This table gives calculated net spin moments per atom for 8 crystals of space group P6_3/mmc. The calculations used WC and were run in FLEUR MaX-R8.1. Relaxation of the structures was done separately, with PBE. Mean atomic masses were taken from the formulas rather than calculated.

| crystal | net moment per atom (μB) | mean atomic mass (u) |
|---|---|---|
| Ta2GaFe3 | 0.73 | 100 |
| TiZn2 | 0.40 | 60 |
| Nd | 4.03 | 144 |
| FeGe | 0.97 | 64 |
| NbFe2 | 0.67 | 68 |
| Zr2GaFe3 | 0.60 | 70 |
| Zr2Fe3Ge | 0.67 | 70 |
| NdO | 1.95 | 80 |

The range of net spin moment per atom runs from 0.40 μB for TiZn2 up to 4.03 μB for Nd. The mean atomic mass mostly goes up with the net spin moment per atom. FeGe and Zr2GaFe3 run the other way. The net spin moment per atom of FeGe, at 0.97 μB, is larger than the 0.60 μB of Zr2GaFe3, yet the mean atomic mass of FeGe is lower, at 64 u against 70 u.